A table of mean nearest-neighbour distance and density for crystals that contain titanium

We calculated the mean nearest-neighbour distance and density for 10 crystals that contain titanium, using PET-OMAD-S in UPET, and collected the results in the table that follows. We didn't calculate the mean atomic mass. You can read it off the chemical formula.

\begin{tabular}{lrrr}
\hline
crystal & mean atomic mass (u) & mean nearest-neighbour distance (Å) & density (g/cm³) \\
\hline
Ti3Bi (P6\_3/mmc) & 88.1 & 2.86 & 8.12 \\
TiAgPd2 (Heusler) & 92.1 & 2.71 & 10.00 \\
TiTaNb2Al8 (Cm) & 52.5 & 2.70 & 5.53 \\
TiS2 (P4\_2/mnm) & 37.3 & 2.35 & 3.28 \\
TiNb5N6 (Cmmm) & 49.7 & 2.14 & 7.98 \\
TiTa2W2C5 (C2/m) & 83.8 & 2.14 & 13.29 \\
Sr2ZrTiO6 (P4/mmm) & 41.0 & 2.13 & 5.25 \\
ZrHf2TiO8 (C222) & 52.0 & 2.00 & 6.51 \\
TiSiN (I-4m2) & 30.0 & 1.93 & 4.53 \\
TiWO5 (I4mm) & 44.5 & 1.85 & 4.25 \\
\hline
\end{tabular}

Looking across the table, a larger mean nearest-neighbour distance tends to come with a higher mean atomic mass. The tendency does not hold for every pair. TiS2 has the larger mean nearest-neighbour distance (2.35 Å against 2.00 Å for ZrHf2TiO8), yet its mean atomic mass of 37.3 u is lower than that of ZrHf2TiO8, at 52.0 u. Of all the crystals here, the mean nearest-neighbour distance is largest for Ti3Bi (2.86 Å) and smallest for TiWO5 (1.85 Å).